### Defect formation energy and density of states near the Fermi level for a set of arsenic vacancies in crystals that contain arsenic

We report the defect formation energy and density of states near the Fermi level of 13 arsenic vacancies in crystals that contain arsenic, calculated at the PBE level with VASP 6.6.1.

| crystal | crystal structure | defect | defect formation energy (eV) | DOS within 0.4 eV of the Fermi level (states/eV per atom) |
|---|---|---|---|---|
| Fe2As | P4/nmm | As vacancy, cell of 23 atoms | 2.0 | 0.93 |
| Co2Cu2SbAs | P4mm | As vacancy, cell of 23 atoms | 2.6 | 0.75 |
| Pd3Pb2As | R-3m | As vacancy, cell of 23 atoms | 1.7 | 0.51 |
| In2SbAs | R-3m | As vacancy, cell of 27 atoms | 0.5 | 0.47 |
| BaSrPd4As4 | C2/m | As vacancy (site 1 of 2), cell of 29 atoms | 1.4 | 0.47 |
| WMoAsP3 | Cm | As vacancy, cell of 35 atoms | 1.4 | 0.45 |
| GaAs | NiAs type | As vacancy, cell of 35 atoms | 0.0 | 0.44 |
| Nb2AsP | Cm | As vacancy (site 2 of 3), cell of 35 atoms | 3.7 | 0.41 |
| BaAg2As2 | I4/mmm | As vacancy, cell of 24 atoms | 0.9 | 0.34 |
| GeAs | I4mm | As vacancy, cell of 31 atoms | 0.9 | 0.33 |
| Al5InAs6 | P-3m1 | As vacancy (site 3 of 3), cell of 35 atoms | 1.3 | 0.26 |
| In2BAs3 | P3m1 | As vacancy (next to 1 B), +3% biaxial strain in the (0001) plane, cell of 23 atoms | 1.9 | 0.21 |
| Ga3Sb2As | P3m1 | As vacancy, cell of 23 atoms | 2.4 | 0.17 |

In this table, the density of states near the Fermi level and the defect formation energy show no clear relation. Among these crystals, the As vacancy in Fe2As has the highest density of states near the Fermi level (0.93 states/eV per atom) and the As vacancy in Ga3Sb2As the lowest (0.17 states/eV per atom).

We consider neutral defects only, and their energies assume atoms are exchanged with the pure elements.